We calculated the density and mean nearest-neighbour distance of 12 crystals that contain tellurium with LDA. The runs were done in CP2K 2026.2. The table below collects the results.

```
crystal	structure	density (g/cm³)	mean nearest-neighbour distance (Å)
Sb4Te5Se	Cm	6.6	2.96
CdPbTe2	R-3m	8.2	3.04
Cd6Sn2TeSe7	Pm	7.1	2.80
Cr3TlTe3	P6_3/m	8.0	2.65
Al2GaTe3	C2/m	5.8	2.82
SnPb3Te4	Pm-3m	8.2	3.16
Mg3SiTe	Pmmm	2.9	2.62
Zn4TeSe3	Cm	5.6	2.44
Ge2Pb3Te5	R-3m	7.9	3.05
ZnHg3Te4	P-43m	7.6	2.69
Zn2Cd2TeS3	P3m1	5.1	2.42
Bi2TeSe2	Cm	7.8	2.91
```

SnPb3Te4 has the largest mean nearest-neighbour distance in the table, at 3.16 Å. Zn2Cd2TeS3 has the smallest, at 2.42 Å. In most cases, the crystals with a larger mean nearest-neighbour distance also have a higher density. Compare Sb4Te5Se with Cr3TlTe3. The mean nearest-neighbour distance is larger for Sb4Te5Se (2.96 Å against 2.65 Å). The density is lower for Sb4Te5Se (6.6 g/cm³ against 8.0 g/cm³).